## Calculated effective electron mass and band gap of crystals that contain hydrogen

Listed below are the effective electron mass and band gap of 10 crystals that contain hydrogen, as calculated with GLLB-SC in GPAW 26.7.0. For the crystal structures, a prior relaxation with r2SCAN was used. No calculation is needed for the mean atomic mass, which follows from the formula alone. These results say nothing about whether each crystal can be made. A number of them exist only on paper.

| crystal | structure | electron mass (mₑ) | band gap (eV) | mean atomic mass (u) |
|---|---|---|---|---|
| BaSbH | R3m | 0.41 | 1.18 | 86.7 |
| BaAsH | R3m | 0.45 | 1.79 | 71.1 |
| SrAsH | R3m | 0.41 | 1.86 | 54.5 |
| BaPH | R3m | 0.48 | 2.10 | 56.4 |
| ScGe3H3O6 | R3m | 0.95 | 3.73 | 27.8 |
| ZrTeH2O6 | R-3 | 1.19 | 5.20 | 31.7 |
| Ba2HI2F | P2_1/m | 0.58 | 6.12 | 91.4 |
| Ba2HI2F | P-4m2 | 0.49 | 6.30 | 91.4 |
| ZnH8Br2N4 | C2/m | 0.70 | 7.26 | 19.3 |
| GaH3NF3 | Aem2 | 0.61 | 8.99 | 18.0 |

The largest band gap in the table belongs to GaH3NF3, at 8.99 eV, and the smallest to BaSbH, at 1.18 eV. A larger band gap usually goes with a larger effective electron mass in this table, with some exceptions. Against this tendency, Ba2HI2F (P-4m2) has a larger band gap than ScGe3H3O6 (6.30 eV against 3.73 eV) but a smaller effective electron mass (0.49 mₑ against 0.95 mₑ). Along BaPH 2.10 eV, BaAsH 1.79 eV, BaSbH 1.18 eV, where one element moves down its group of the periodic table, the band gap goes down at every step.